## Films with (100) faces: calculated work function, mean nearest-neighbour distance and surface energy

This memo covers 7 films with (100) faces. For each one the table gives the work function, mean nearest-neighbour distance and surface energy, calculated with r2SCAN in VASP 6.6.1.

```
crystal	crystal structure	film	work function (eV)	mean nearest-neighbour distance (Å)	surface energy (J/m²)
CaPd2As2(100)	I4/mmm	8.6 Å	4.141	2.58	0.877
VWSi4(100)	Cmmm	11.2 Å	4.131	2.52	2.309
NiSi(100)	Pmmn	7.4 Å	4.960	2.29	1.660
RuO2(100)	rutile	8.9 Å	5.785	1.91	1.738
NbWSi4(100)	Cmmm	9.1 Å	4.144	2.58	2.246
LaPd2Ge2(100)	I4/mmm	8.7 Å	4.006	2.62	1.259
CoNiSi4(100)	Pmmn	3.8 Å	4.712	2.28	1.665
```

The mean nearest-neighbour distance ranges from 1.91 Å for RuO2(100) to 2.62 Å for LaPd2Ge2(100). Mean nearest-neighbour distance and work function broadly move in opposite directions. Most crystals with a larger mean nearest-neighbour distance have a smaller work function. One exception is NbWSi4(100): its mean nearest-neighbour distance is larger than that of VWSi4(100) (2.58 Å against 2.52 Å), yet its work function is larger (4.144 eV against 4.131 eV).